Density, bulk modulus and Debye temperature of crystals of space group Cm

The following values of the density, bulk modulus and Debye temperature refer to 17 crystals of space group Cm and were obtained from MACE-MPA-0 calculations performed with MACE.

<table>
<tr><th>crystal</th><th>density (g/cm³)</th><th>bulk modulus (GPa)</th><th>elastic Debye temperature (K)</th></tr>
<tr><td>TiNb2Mo5</td><td>9.071</td><td>253.09</td><td>392.55</td></tr>
<tr><td>La4Te3SO4</td><td>6.358</td><td>72.97</td><td>212.30</td></tr>
<tr><td>AlGaCd3SnO8</td><td>6.197</td><td>135.42</td><td>352.64</td></tr>
<tr><td>La3AlO6</td><td>6.028</td><td>96.71</td><td>397.75</td></tr>
<tr><td>YSc3In2N6</td><td>5.961</td><td>165.88</td><td>608.86</td></tr>
<tr><td>Zn3CuO4</td><td>5.456</td><td>123.39</td><td>344.39</td></tr>
<tr><td>In3SbAs2</td><td>5.356</td><td>45.83</td><td>193.80</td></tr>
<tr><td>NbGa2SbO8</td><td>5.159</td><td>153.08</td><td>466.80</td></tr>
<tr><td>AlGaInAs3</td><td>4.729</td><td>61.54</td><td>267.74</td></tr>
<tr><td>Mg2GeSnO6</td><td>4.572</td><td>114.88</td><td>481.48</td></tr>
<tr><td>Al3Sb3As4P2</td><td>4.556</td><td>53.74</td><td>247.16</td></tr>
<tr><td>MnZnSeS</td><td>4.198</td><td>50.00</td><td>239.68</td></tr>
<tr><td>Cs4TeSe5</td><td>4.182</td><td>11.62</td><td>110.45</td></tr>
<tr><td>Al5InAs5P</td><td>3.820</td><td>78.36</td><td>341.54</td></tr>
<tr><td>YAl3PN3</td><td>3.574</td><td>133.86</td><td>568.87</td></tr>
<tr><td>Si18GeSn</td><td>2.721</td><td>83.05</td><td>484.37</td></tr>
<tr><td>Si11Ge</td><td>2.540</td><td>84.79</td><td>544.16</td></tr>
</table>

Taken as a whole, the data suggest that a higher Debye temperature is usually accompanied by a higher bulk modulus. Si18GeSn and AlGaCd3SnO8 illustrate that the relation is not strict: Si18GeSn has the higher Debye temperature of the two (484.37 K against 352.64 K), yet the lower bulk modulus (83.05 GPa against 135.42 GPa).